Listed below are 9 films that contain cadmium together with their ionisation energy, minimum direct gap and mean nearest-neighbour distance. These values were obtained from calculations with r2SCAN performed in VASP 6.6.1.

```
crystal          crystal structure    film  ionisation energy (eV)  minimum direct gap (eV)  mean nearest-neighbour distance (Å)
Na4ZnCdS4(001)                I222  16.3 Å                    5.07                    2.745                               2.5492
CdSnAs2(110)                 I-42d   6.5 Å                    5.21                    0.801                               2.5985
CdPbSeS(11-20)                 R3m   4.0 Å                    5.34                    2.547                               2.5939
ZnCd4Te5(11-20)                R3m   6.8 Å                    5.51                    1.944                               2.7383
Cd5Te4Se(100)                I-4m2   9.1 Å                    5.59                    1.720                               2.7419
Cd2PI(11-20)                  P3m1   4.3 Å                    5.82                    2.932                               2.5537
ZnCdSe2(11-20)                 R3m   4.1 Å                    6.06                    2.532                               2.4304
MgCd2S3(100)                Pmn2_1   4.1 Å                    6.48                    2.974                               2.4143
CdF2(111)                 fluorite  12.5 Å                    8.60                    4.130                               2.3410
```

Crystals with a larger minimum direct gap generally had a smaller mean nearest-neighbour distance. This did not hold for Cd2PI(11-20) and ZnCdSe2(11-20). The minimum direct gap of Cd2PI(11-20), 2.932 eV, exceeded that of ZnCdSe2(11-20), 2.532 eV, but the mean nearest-neighbour distance of Cd2PI(11-20) was larger, at 2.5537 Å against 2.4304 Å. The minimum direct gap was largest for CdF2(111), at 4.130 eV, and smallest for CdSnAs2(110), at 0.801 eV.